The table lists surface energy and mean nearest-neighbour distance for 11 films with (10-10) faces, calculated with PET-OMat-S in UPET.

```
crystal,crystal structure,film,surface energy (J/m²),mean nearest-neighbour distance (Å)
MoN(10-10),P6_3/mmc,9.9 Å,1.64,2.13
NiSe(10-10),NiAs type,12.7 Å,0.45,2.47
Ru(10-10),hcp,7.1 Å,2.82,2.62
Mg2SnS3(10-10),P-3m1,6.6 Å,0.43,2.45
Cr2AlC(10-10),P6_3/mmc,9.7 Å,2.66,2.12
ZnCo(10-10),NiAs type,4.5 Å,1.12,2.39
BN(10-10),wurtzite,6.6 Å,-0.58,1.42
ZrRuAs(10-10),P-62m,11.4 Å,1.83,2.59
ZnNiSn2(10-10),P-3m1,3.7 Å,0.69,2.56
V2AlC(10-10),P6_3/mmc,12.6 Å,2.95,2.18
HfAl2(10-10),P6_3/mmc,4.5 Å,1.59,2.73
```

No crystal here exceeds the mean nearest-neighbour distance of HfAl2(10-10), which is 2.73 Å, and none falls below that of BN(10-10), which is 1.42 Å. In this table, the mean nearest-neighbour distance and the surface energy are not related in any clear way.